Listed below are 10 indium-doped crystals together with their change in volume per atom and distance to the site's neighbours. The values come from PBEsol calculations performed in the unnamed code.

```json
[
  {"crystal": "SrCuO2", "crystal structure": "P4/mmm", "defect": "In-doped, cell of 32 atoms", "change in volume (%)": 2.492, "mean distance to neighbours (Å)": 2.0695},
  {"crystal": "SiGe9", "crystal structure": "I-4m2", "defect": "In-doped, cell of 50 atoms", "change in volume (%)": 1.201, "mean distance to neighbours (Å)": 2.5748},
  {"crystal": "HgSe", "crystal structure": "zinc blende", "defect": "In-doped, cell of 32 atoms", "change in volume (%)": 0.844, "mean distance to neighbours (Å)": 2.6302},
  {"crystal": "ZnSnAs2", "crystal structure": "I-42d", "defect": "In-doped, cell of 32 atoms", "change in volume (%)": 2.412, "mean distance to neighbours (Å)": 2.6318},
  {"crystal": "Cu3Au", "crystal structure": "Cu3Au type", "defect": "In-doped, cell of 32 atoms", "change in volume (%)": 0.762, "mean distance to neighbours (Å)": 2.6559},
  {"crystal": "CdAs2", "crystal structure": "I4_122", "defect": "In-doped, cell of 24 atoms", "change in volume (%)": 1.360, "mean distance to neighbours (Å)": 2.7936},
  {"crystal": "Sc4Ge3", "crystal structure": "I-43d", "defect": "In-doped, cell of 28 atoms", "change in volume (%)": 1.564, "mean distance to neighbours (Å)": 2.9334},
  {"crystal": "Sn2PbSe2S", "crystal structure": "P3m1", "defect": "In-doped, cell of 24 atoms", "change in volume (%)": -0.896, "mean distance to neighbours (Å)": 2.9552},
  {"crystal": "GeSn4Te5", "crystal structure": "I4", "defect": "In-doped, cell of 40 atoms", "change in volume (%)": -0.130, "mean distance to neighbours (Å)": 3.1479},
  {"crystal": "Ba5Sn3", "crystal structure": "I4/mcm", "defect": "In-doped, cell of 32 atoms", "change in volume (%)": 0.592, "mean distance to neighbours (Å)": 3.7550}
]
```

Taken as a whole, the entries with a larger distance to the site's neighbours show a smaller change in volume per atom in most cases. A case that does not fit is the comparison of In-doped Sc4Ge3 (distance to the site's neighbours 2.9334 Å, change in volume per atom 1.564 %) with In-doped HgSe (distance to the site's neighbours 2.6302 Å, change in volume per atom 0.844 %), where the larger distance to the site's neighbours is accompanied by a larger change in volume per atom. A second departure is seen for In-doped ZnSnAs2 relative to In-doped SiGe9: the distance to the site's neighbours of In-doped ZnSnAs2 is larger, 2.6318 Å versus 2.5748 Å, whereas its change in volume per atom is larger, 2.412 % versus 1.201 %. The largest distance to the site's neighbours in the table belongs to In-doped Ba5Sn3 (3.7550 Å), and the smallest to In-doped SrCuO2 (2.0695 Å).